# Table of band gaps for crystals of space group I4/m that contain oxygen

The table lists the band gaps of 8 crystals of space group I4/m that contain oxygen, calculated with PBEsol in SIESTA. The crystal structures were relaxed beforehand with PBE. The formula, not the calculation, gives the mean atomic mass.

| crystal | mean atomic mass (u) | band gap (eV) |
|---|---|---|
| Sr2HfRuO6 | 55.08 | 0.0 |
| Sr2RuSnO6 | 49.10 | 0.0 |
| Sr2ZrRuO6 | 46.35 | 0.0 |
| Sr2TiRuO6 | 42.02 | 0.0 |
| HfPbO3 | 86.74 | 2.3 |
| Sr2ZrTiO6 | 41.03 | 2.5 |
| Sr2TiSnO6 | 43.78 | 2.7 |
| Sr2ZrSnO6 | 48.12 | 3.7 |

Averaged over the 4 crystals that contain ruthenium, the band gap is 0.0 eV. Over the others it is 2.8 eV. Across these crystals, band gap and mean atomic mass vary without a clear connection.